# Minimum direct gap and mean nearest-neighbour distance computed for a set of crystals of three elements

For 9 crystals of three elements, the minimum direct gap and mean nearest-neighbour distance were calculated with OFR2 in VASP and are given in the table.

```
crystal                    minimum direct gap (eV)  mean nearest-neighbour distance (Å)
Sr2CaS3 (P-3m1)                                3.1                                2.918
ZrAlAu (half-Heusler)                          0.6                                2.709
HfAlAu (half-Heusler)                          0.9                                2.688
Sr2CaO3 (P-3m1)                                3.6                                2.494
AlAgSe2 (P6_3/mmc)                             1.3                                2.475
MgMoN2 (P6_3/mmc)                              1.7                                2.124
SrTiO3 (cubic perovskite)                      2.3                                2.111
BaW2O6 (C2/m)                                  1.4                                1.995
MgZn2O3 (P3m1)                                 1.2                                1.969
```

Of all entries, Sr2CaS3 has the largest mean nearest-neighbour distance (2.918 Å) and MgZn2O3 the smallest mean nearest-neighbour distance (1.969 Å). In this set, the minimum direct gap does not follow the mean nearest-neighbour distance in any clear way.